Crystals that contain selenium: calculated minimum direct gap, effective hole mass and volume per atom

Calculations with HSE06 in the unnamed plane-wave code give the minimum direct gap, effective hole mass and volume per atom listed below for 11 crystals that contain selenium.

```
crystal              minimum direct gap (eV)  hole mass (mₑ)  volume per atom (Å³)
MgSe (zinc blende)                     3.604            0.53                 26.38
ScAgSe2 (I-42d)                        2.984            1.48                 27.96
ScCuSe2 (I-42d)                        2.400            1.62                 24.68
ZnSe (R3m)                             2.361            0.31                 23.17
Sc3AgAs2Se2 (P-4m2)                    2.295            1.02                 28.10
KInSe2 (R-3m)                          2.176            0.54                 27.39
GaCu2BSe4 (I-4)                        2.120            0.45                 19.52
Zn2TeSe (P-4m2)                        1.979            0.27                 25.99
Zn5Te2Se3 (R3m)                        1.472            0.28                 25.46
Zn2HgSe3 (P1)                          1.224            0.46                 22.72
TlCu2BSe4 (I-4)                        1.022            0.23                 21.22
```

Among these crystals, the minimum direct gap of MgSe is the largest, at 3.604 eV. That of TlCu2BSe4 is the smallest, at 1.022 eV. As a general tendency, the effective hole mass is larger where the minimum direct gap is larger. The tendency does not hold for every pair. For MgSe, the minimum direct gap is larger than for ScCuSe2 (3.604 eV and 2.400 eV), but the effective hole mass is smaller (0.53 mₑ and 1.62 mₑ). For ScCuSe2 and ZnSe, the minimum direct gap is nearly equal (2.400 eV and 2.361 eV), while the effective hole mass differs markedly (1.62 mₑ and 0.31 mₑ).